Comparing crystals that contain selenium by densities of states near the Fermi level

This page gives calculated densities of states near the Fermi level for 12 crystals that contain selenium. The calculations were done in GPAW 26.7.0 at the LDA+SOC level. We relaxed the structures with rev-vdW-DF2 first and then ran the calculations on them. The mean atomic mass is simply derived from the formula, so it does not depend on the calculations.

| crystal | structure | DOS within 0.2 eV of the Fermi level (states/eV per atom) | mean atomic mass (u) |
|---|---|---|---|
| AlCuSe2 | Amm2 | 0.200 | 62.1 |
| Al2CuGeSe5 | P3m1 | 0.389 | 65.0 |
| Ga2Ge2Se5 | P-3m1 | 0.203 | 75.5 |
| GeSe | zinc blende | 0.213 | 75.8 |
| GeSe | NiAs type | 0.149 | 75.8 |
| NbWSe3S | P3m1 | 0.462 | 91.0 |
| NbReSe3S | P3m1 | 0.804 | 91.3 |
| TaMoSe4 | P-6m2 | 0.402 | 98.8 |
| TaWSe4 | P-6m2 | 0.413 | 113.4 |
| TaReSe4 | P-6m2 | 0.766 | 113.8 |
| TaMoTe2Se2 | P-6m2 | 0.524 | 115.0 |
| ReWTeSe3 | P3m1 | 0.474 | 122.4 |

The density of states near the Fermi level ranges from 0.149 states/eV per atom for GeSe (NiAs type) up to 0.804 states/eV per atom for NbReSe3S. On the whole, the density of states near the Fermi level and the mean atomic mass go up together: a higher density of states near the Fermi level tends to come with a higher mean atomic mass. The trend breaks for NbReSe3S and ReWTeSe3. NbReSe3S has a density of states near the Fermi level of 0.804 states/eV per atom and ReWTeSe3 one of 0.474 states/eV per atom, yet the mean atomic mass is 91.3 u for NbReSe3S and 122.4 u for ReWTeSe3, so lower for NbReSe3S. Crystals that contain rhenium (3 of them) have a mean density of states near the Fermi level of 0.681 states/eV per atom, compared with 0.328 states/eV per atom for the others. Whether all of these crystals can be made is not something these calculations show, and a few of them exist only on paper.